**Computed maximum atomic spin moment and band gap of crystals that contain oxygen**

This page collects the maximum atomic spin moment and band gap of 6 crystals that contain oxygen, as calculated with r2SCAN+rVV10 in VASP 6.6.1. The crystal structures were relaxed beforehand with r2SCAN+D3(BJ). The column for mean atomic mass is derived from the formula alone and is not a calculated result.

| crystal | structure | max. spin moment of an atom (μB) | band gap (eV) | mean atomic mass (u) |
|---|---|---|---|---|
| VClO | Pmmn | 1.861 | 0.16 | 34.13 |
| CoO2 | CdI2 type | 0.700 | 0.00 | 30.31 |
| CuSiO3 | Pmma | 0.696 | 1.32 | 27.93 |
| CuGeO3 | Pmma | 0.688 | 0.95 | 36.83 |
| CuSnO3 | Pmma | 0.675 | 0.00 | 46.05 |
| CuH4Cl2O2 | Pmna | 0.660 | 1.32 | 18.94 |

There is a general tendency here: where the mean atomic mass is higher, the band gap is usually smaller. Comparing CuGeO3 and CoO2 shows an exception. The mean atomic mass is higher for CuGeO3 (36.83 u) than for CoO2 (30.31 u). The band gap, however, is larger for CuGeO3 (0.95 eV) than for CoO2 (0.00 eV). In CuSiO3 1.32 eV, CuGeO3 0.95 eV, CuSnO3 0.00 eV, where only one element moves down its group of the periodic table, the band gap goes down each time.